# Computed density and volume per atom for crystals that contain palladium

Calculations with PBE in the unnamed code have now been completed for 9 crystals that contain palladium, and the table presents the resulting density and volume per atom. It should be stated that the mean atomic mass follows from the formula alone and is not a calculated quantity.

```
crystal            structure  density (g/cm³)  mean atomic mass (u)  volume per atom (Å³)
InPd                    R-3m            10.16                 110.6                  18.1
PdPtRu3     cubic perovskite             9.90                 120.9                  20.3
Pd4Pt                 P4/mmm             8.54                 124.2                  24.1
PdGe3                 P4/mmm             7.26                  81.1                  18.5
Ba3PdOs             P6_3/mmc             7.00                 141.7                  33.6
PdRu5Si                F-43m             6.72                  91.4                  22.6
Zr2PdSi4Ge              Pmmn             5.68                  59.2                  17.3
AgPdCl3                 P4mm             4.10                  64.1                  26.0
Al3Pd                 P6/mmm             3.71                  46.8                  21.0
```

A higher density is, for the most part, accompanied by a higher mean atomic mass. InPd and Ba3PdOs form an exception: the higher density belongs to InPd (10.16 g/cm³, compared with 7.00 g/cm³), whereas its mean atomic mass (110.6 u) is lower than that of Ba3PdOs (141.7 u). Its heavier atoms notwithstanding, Ba3PdOs is less dense than InPd. The explanation lies in the volume per atom, which is 33.6 Å³ for Ba3PdOs and 18.1 Å³ for InPd.